## Point defects in crystals that contain oxygen: defect formation energy and outward shift of the neighbours

This table records the defect formation energy and outward shift of the neighbours obtained for 11 point defects in crystals that contain oxygen. All values were calculated with PBE in VASP.

| crystal | crystal structure | defect | defect formation energy (eV) | mean outward shift of neighbours (Å) |
|---|---|---|---|---|
| Si3GeO8 | Immm | Si vacancy (site 1 of 2), cell of 35 atoms | 13.32 | 0.1 |
| KLiTa2O6 | Pmm2 | O vacancy (next to 2 Ta), cell of 29 atoms | 6.32 | 0.0 |
| GaAuO2 | P6_3/mmc | Ga-on-Au antisite, cell of 32 atoms | −1.18 | 0.0 |
| RhIrO4 | Cmmm | O vacancy (next to 2 Ir and 1 Rh), cell of 23 atoms | 3.00 | −0.1 |
| MgZnO2 | P3m1 | Zn vacancy (site 1 of 2), cell of 31 atoms | 5.35 | 0.2 |
| HfTiO4 | P2_1 | O vacancy (site 3 of 4), cell of 23 atoms | 5.43 | 0.0 |
| SiGe2SnO8 | Pmmm | Sn-on-Ge antisite (site 2 of 2), cell of 36 atoms | 0.72 | 0.1 |
| MgRh2O4 | spinel | Mg vacancy, cell of 27 atoms | 4.53 | 0.2 |
| TiMnO3 | R3c | Ti vacancy, cell of 39 atoms | 5.66 | 0.3 |
| Zr3HfO8 | I-42m | O vacancy (next to 1 Hf and 1 Zr), cell of 23 atoms | 5.89 | −0.1 |
| CsBe2BO3F2 | R32 | B vacancy, cell of 35 atoms | 11.39 | 0.1 |

Comparing outward shift of the neighbours with defect formation energy for these crystals gave no clear tendency in either direction. Only neutral defects were considered, with energies for atoms exchanged with the pure elements.